### Worked example: density of states near the Fermi level, outward shift of the neighbours and defect formation energy of palladium vacancies in crystals that contain palladium

A table of 10 palladium vacancies in crystals that contain palladium is given below, with the density of states near the Fermi level, outward shift of the neighbours and defect formation energy of each. These quantities were computed with PBE, and the unnamed code was used for the calculations.

```
crystal     crystal structure                                                      defect  DOS within 0.4 eV of the Fermi level (states/eV per atom)  mean outward shift of neighbours (Å)  defect formation energy (eV)
Pd2Rh               CdI2 type                                Pd vacancy, cell of 26 atoms                                                      1.742                                -0.048                           1.3
Hf2Pd            antifluorite                                Pd vacancy, cell of 23 atoms                                                      1.351                                -0.105                           2.6
LaPd2Ge2               I4/mmm                                Pd vacancy, cell of 24 atoms                                                      0.608                                -0.100                           1.4
BaPd2As2               I4/mmm                                Pd vacancy, cell of 24 atoms                                                      0.519                                 0.064                           0.8
Au3Pd              Cu3Au type                                Pd vacancy, cell of 31 atoms                                                      0.378                                -0.032                           0.8
NiPdSi2                P2_1/m                                Pd vacancy, cell of 31 atoms                                                      0.329                                -0.093                           2.2
PdPtGe2                Pmn2_1                                Pd vacancy, cell of 31 atoms                                                      0.316                                -0.081                           1.3
NiPd2PtSi4                 Pm  Pd vacancy (next to 2 Pd, 2 Pt and 6 Si), cell of 31 atoms                                                      0.298                                -0.082                           2.0
PdPtSiGe               Pmc2_1                                Pd vacancy, cell of 31 atoms                                                      0.286                                -0.084                           1.8
PdPtSi                  P-62m                                Pd vacancy, cell of 26 atoms                                                      0.217                                -0.015                           1.2
```

When the crystals are compared in pairs, the one with the larger outward shift of the neighbours usually has the lower defect formation energy. Not all crystals follow the trend, as the Pd vacancy in NiPd2PtSi4 and the Pd vacancy in LaPd2Ge2 show. The outward shift of the neighbours is larger for the Pd vacancy in NiPd2PtSi4 (-0.082 Å versus -0.100 Å), but the defect formation energy of the Pd vacancy in NiPd2PtSi4, 2.0 eV, is higher than that of the Pd vacancy in LaPd2Ge2, 1.4 eV.